**Crystals that contain nitrogen: density and effective electron mass**

Calculations with LDA, run in GPAW, supplied the density and effective electron mass of the 13 crystals that contain nitrogen collected in the table below.

```
crystal	density (g/cm³)	electron mass (mₑ)
BN (R3m)	2.407	0.5
SiGe5N8 (Pm)	5.007	0.3
GaAl3N4 (P-43m)	4.048	0.4
AuCSN (P6_3mc)	5.292	0.5
YAl2GaN4 (P3m1)	4.582	0.2
ScInN2 (P3m1)	5.474	0.2
Al3InB2N6 (P3m1)	4.379	0.6
Al3InN4 (Pm)	4.606	0.3
Ca3AsN (Pm-3m)	3.441	0.2
TiZnN2 (P3m1)	5.797	1.4
Ge2SiN4 (P2_1/m)	4.693	0.4
Hf2GeN4 (R3m)	9.666	0.2
Al3GaB2N6 (P3m1)	3.918	0.5
```

BN has the lowest density in the table (2.407 g/cm³), and Hf2GeN4 the highest (9.666 g/cm³). No consistent relation between the effective electron mass and the density emerges from these values. Averaged over the 3 crystals that contain germanium, the density comes to 6.455 g/cm³. The remaining crystals average 4.394 g/cm³.